**Calculated formation energy, minimum direct gap and volume per atom of crystals of three elements**

Calculated with PBE in the unnamed code, the formation energy, minimum direct gap and volume per atom of 10 crystals of three elements are collected in the table below.

| crystal | structure | formation energy (eV/atom) | minimum direct gap (eV) | volume per atom (Å³) |
|---|---|---|---|---|
| ScAlO3 | R32 | −3.173 | 4.48 | 10.31 |
| Mg4SnO5 | R-3m | −2.228 | 1.13 | 10.88 |
| CaCo2O4 | Pmmn | −1.646 | 0.97 | 10.96 |
| Cd2SnO4 | Pbam | −1.302 | 0.44 | 13.21 |
| CaWO4 | I4_1/amd | −2.641 | 4.41 | 15.53 |
| LiTaS2 | P6_3/mmc | −1.072 | 0.75 | 18.83 |
| Zr3TiS8 | Amm2 | −1.242 | 0.54 | 20.20 |
| Mg3SeS2 | P3m1 | −1.367 | 2.64 | 24.34 |
| Al3In2As5 | C2 | −0.386 | 0.81 | 25.66 |
| Cs2PtC2 | P-3m1 | −0.142 | 1.28 | 30.04 |

- At the top of the volume per atom range sits Cs2PtC2 with 30.04 Å³. At the bottom is ScAlO3 with 10.31 Å³.
- As a general tendency, a higher formation energy goes with a larger volume per atom in this table.
- Against the tendency, CaCo2O4 shows a higher formation energy than CaWO4 (−1.646 eV/atom vs. −2.641 eV/atom), while its volume per atom is smaller (10.96 Å³ vs. 15.53 Å³).
- Mean volume per atom: 12.18 Å³ for the 5 crystals that contain oxygen, 23.81 Å³ for all others.

Volumes from PBE tend to be slightly larger than measured ones, which makes the densities slightly too low.